For this screening we calculated the effective hole mass, density and minimum direct gap of 12 crystals that contain gallium using TPSS as implemented in VASP, and the results are collected in the table.

```
crystal	structure	hole mass (mₑ)	density (g/cm³)	minimum direct gap (eV)
GaBPN	P3m1	0.4	4.371	0.5
Ga5InN6	P3m1	0.5	6.158	0.6
Al2Ga3N5	I-4m2	0.5	4.949	2.4
Ga3InN4	P3m1	0.3	6.237	0.5
AlGaIn2N4	Pm	0.2	5.902	0.5
Sc2AlGaN4	R3m	0.6	4.907	1.5
YScGaN3	P3m1	0.6	5.714	1.8
Ga3InP4	P3m1	0.3	4.235	0.9
Ga3As2P	Imm2	0.1	4.830	0.9
Al2Ga3InAs6	P3m1	0.1	4.729	0.3
AlGa2N3	P3m1	0.4	5.125	2.2
Al2Ga3InP6	P3m1	0.4	3.625	1.1
```

At the top of the range, the density of Ga3InN4 is highest, at 6.237 g/cm³. At the bottom sits Al2Ga3InP6, with 3.625 g/cm³. The density does not follow the effective hole mass in any obvious way here. The mean density is 4.265 g/cm³ among the 4 crystals that contain phosphorus and 5.465 g/cm³ among the rest.